Below you find the formation energy and effective electron mass for 9 crystals of space group I-4m2. The numbers are calculated values. We used AM05 in SIESTA 5.4.2.

| crystal | formation energy (eV/atom) | electron mass (mₑ) |
|---|---|---|
| Al3Sb2As | -0.17 | 0.12 |
| Zn5TeSe2S2 | -0.55 | 0.12 |
| Mg4SbNCl2 | -0.86 | 0.17 |
| Mg4AsNCl2 | -1.00 | 0.19 |
| Mg4PNCl2 | -1.02 | 0.22 |
| Zn4CdO5 | -1.36 | 0.10 |
| MgZn4O5 | -1.68 | 0.20 |
| NaLu2AgO4 | -2.50 | 0.30 |
| NaLiLu2O4 | -2.91 | 0.39 |

Compare the formation energy with the effective electron mass. On the whole, a higher formation energy comes with a smaller effective electron mass. Compare Mg4SbNCl2 with Zn4CdO5. The formation energy is -0.86 eV/atom for Mg4SbNCl2 and -1.36 eV/atom for Zn4CdO5. By the tendency, you would expect the opposite of what we find: the effective electron mass of Mg4SbNCl2 is larger, 0.17 mₑ against 0.10 mₑ.